# Values of formation energy, volume per atom and net spin moment per atom for a set of crystals of three elements

Calculations with PBE+U in VASP gave the formation energy, volume per atom and net spin moment per atom for 11 crystals of three elements, which are tabulated below. Unlike the other columns, the mean atomic mass needs no calculation. The formula gives it.

| crystal | structure | formation energy (eV/atom) | volume per atom (Å³) | net moment per atom (μB) | mean atomic mass (u) |
|---|---|---|---|---|---|
| CaEuGe | Pnma | -0.614 | 30.3 | 0.0 | 88.2 |
| GdHf2Al2 | P4_2/mnm | -0.249 | 21.6 | 1.6 | 113.6 |
| Gd3Zn6Ga2 | I4mm | -0.326 | 19.5 | 1.3 | 91.2 |
| Eu3BePd8 | P6_3/mmc | -0.537 | 19.1 | 1.8 | 109.7 |
| Gd4Co4Ge7 | I4/mmm | -0.531 | 17.4 | 1.9 | 91.5 |
| Sr2FeF6 | Cmce | -3.664 | 15.9 | 0.4 | 38.3 |
| MnSe2O5 | C2/c | -1.492 | 15.2 | 0.0 | 36.6 |
| CoS2O5 | C2/c | -1.498 | 13.4 | 0.0 | 25.4 |
| KFe11O17 | R3m | -1.715 | 13.0 | 0.2 | 31.9 |
| Co3AsO7 | R3m | -1.346 | 11.9 | 0.0 | 33.1 |
| LaCr7O12 | C2/m | -2.421 | 10.7 | 1.1 | 34.7 |

The mean net spin moment per atom is 1.6 μB for the 3 crystals that contain gadolinium. It is 0.4 μB for the others in the table. The net spin moment per atom and the mean atomic mass tend to rise together in this table. A crystal with a larger net spin moment per atom will most often have a higher mean atomic mass. A few may break the pattern.

Here is a case that breaks the rule. LaCr7O12 has a net spin moment per atom of 1.1 μB, CaEuGe one of 0.0 μB. So the net spin moment per atom is larger for LaCr7O12. Its mean atomic mass is 34.7 u, though, and that is lower than 88.2 u for CaEuGe. A further case is KFe11O17 versus MnSe2O5. KFe11O17 has the larger net spin moment per atom, 0.2 μB compared with 0.0 μB. Even so, its mean atomic mass is lower. It comes to 31.9 u, while MnSe2O5 has 36.6 u.